Listed below are 11 crystals that contain indium, each with its minimum optical phonon frequency, maximum zone-centre phonon frequency without LO shift and mean nearest-neighbour distance, all calculated with PET-MAD-S 1.6 as implemented in UPET 0.3.1.

| crystal | structure | min. optical phonon at Γ (cm⁻¹) | max. phonon at Γ, no LO shift (cm⁻¹) | mean nearest-neighbour distance (Å) |
|---|---|---|---|---|
| GaInS2 | P4/mmm | -61.6 | 234.2 | 2.721 |
| GaIn3S4 | I-42m | -44.9 | 356.7 | 2.546 |
| AlIn2Sb2N | C2/m | 15.3 | 1083.3 | 2.320 |
| InBTeF4 | F-43m | 36.8 | 1046.9 | 1.895 |
| In4AsP3 | P3m1 | 40.8 | 328.0 | 2.568 |
| CsRbInCuCl6 | F-43m | 41.2 | 270.5 | 2.745 |
| In2O3 | C2/m | 41.8 | 648.7 | 2.086 |
| AlInBiP | R3m | 54.2 | 327.6 | 2.596 |
| Lu3InC | Pm-3m | 92.3 | 420.8 | 2.567 |
| Al2InN3 | I-4m2 | 164.9 | 752.9 | 1.948 |
| Li3In | I4/mmm | 178.1 | 362.8 | 2.952 |

At the extremes of the table are Li3In, whose mean nearest-neighbour distance of 2.952 Å is the largest mean nearest-neighbour distance listed, and InBTeF4, whose mean nearest-neighbour distance of 1.895 Å is the smallest mean nearest-neighbour distance. Crystals with a larger mean nearest-neighbour distance tend, on the whole, to have a lower maximum zone-centre phonon frequency without LO shift. Li3In departs from this trend. Its mean nearest-neighbour distance is larger than that of AlInBiP (2.952 Å against 2.596 Å), yet its maximum zone-centre phonon frequency without LO shift is higher (362.8 cm⁻¹ against 327.6 cm⁻¹). The comparison of AlIn2Sb2N with Al2InN3 likewise departs from the trend. Here AlIn2Sb2N exhibits the larger mean nearest-neighbour distance (2.320 Å versus 1.948 Å), yet its maximum zone-centre phonon frequency without LO shift of 1083.3 cm⁻¹ is higher than the 752.9 cm⁻¹ found for Al2InN3. A negative phonon frequency in the table stands for an imaginary one. It follows that the corresponding structure is not stable in this form.